For 14 crystals that contain silver, the table gives volume per atom, maximum atomic spin moment and formation energy as calculated with PBEsol in VASP 6.6.1.

| crystal | volume per atom (Å³) | max. spin moment of an atom (μB) | formation energy (eV/atom) |
|---|---|---|---|
| Ni3Ag (Cmmm) | 12.0 | 0.5 | 0.235 |
| Co3CuAg2Sn2 (Pmm2) | 14.5 | 1.2 | 0.182 |
| CoAg2Sn (F-43m) | 16.0 | 0.9 | 0.177 |
| Ni2Ag7Sn3 (P3m1) | 17.7 | 0.3 | 0.170 |
| InCoAgAu (I-4m2) | 16.0 | 1.2 | 0.125 |
| CoCuAg2Sn2 (Immm) | 17.3 | 0.8 | 0.089 |
| NiAg9 (P-6m2) | 16.1 | 0.2 | 0.077 |
| Mn3Zn5Ag2 (P4/mmm) | 13.7 | 2.9 | 0.034 |
| EuAg3 (Fm-3m) | 20.9 | 6.5 | -0.135 |
| EuCd2Ag3 (Cmmm) | 21.5 | 6.6 | -0.222 |
| EuAg4Au (Cmmm) | 20.3 | 6.6 | -0.238 |
| EuAg2Au3 (P6/mmm) | 20.3 | 6.6 | -0.345 |
| ZrCrAgS4 (P2/m) | 19.4 | 2.7 | -0.932 |
| MnAgO2 (Cmcm) | 12.2 | 3.6 | -1.132 |

The maximum atomic spin moment mostly falls as the formation energy rises: a higher formation energy tends to mean a smaller maximum atomic spin moment. One exception is Co3CuAg2Sn2. Its formation energy is higher than that of NiAg9, 0.182 eV/atom against 0.077 eV/atom, but its maximum atomic spin moment is larger, 1.2 μB against 0.2 μB. Likewise, EuAg3 combines a higher formation energy than ZrCrAgS4 (-0.135 eV/atom against -0.932 eV/atom) with a larger maximum atomic spin moment (6.5 μB against 2.7 μB). For the 4 crystals that contain europium, the mean maximum atomic spin moment is 6.6 μB. For the rest it is 1.4 μB.